Nitrogen-doped crystals: maximum atomic spin moment and maximum gap near the Fermi level

This table covers 7 nitrogen-doped crystals. For each, it gives the maximum atomic spin moment and maximum gap near the Fermi level. We calculated them with r2SCAN in VASP.

| crystal | crystal structure | defect | max. spin moment of an atom (μB) | max. gap near the Fermi level (eV) |
|---|---|---|---|---|
| Nb2Cu3O8 | P-1 | N-doped, cell of 26 atoms | 0.653 | 1.249 |
| SnO2 | I4_1/amd | N-doped, cell of 30 atoms | 0.628 | 2.111 |
| SiO2 | P4_2/mnm | N-doped, cell of 24 atoms | 0.597 | 4.467 |
| B4C | R-3m | N-doped, cell of 60 atoms | 0.561 | 0.866 |
| MoO3 | P2_1/c | N-doped, cell of 32 atoms | 0.560 | 0.807 |
| Na2BiSbO4 | C2 | N-doped, cell of 32 atoms | 0.274 | 0.724 |
| TiSiC2 | R3m | N-doped, cell of 48 atoms | 0.109 | 0.518 |

Crystals with a larger maximum gap near the Fermi level mostly have a larger maximum atomic spin moment as well. N-doped SiO2 and N-doped Nb2Cu3O8 break the pattern. The maximum gap near the Fermi level is 4.467 eV for N-doped SiO2 and 1.249 eV for N-doped Nb2Cu3O8. The maximum atomic spin moment is 0.597 μB for N-doped SiO2 and 0.653 μB for N-doped Nb2Cu3O8, so that of N-doped SiO2 is smaller.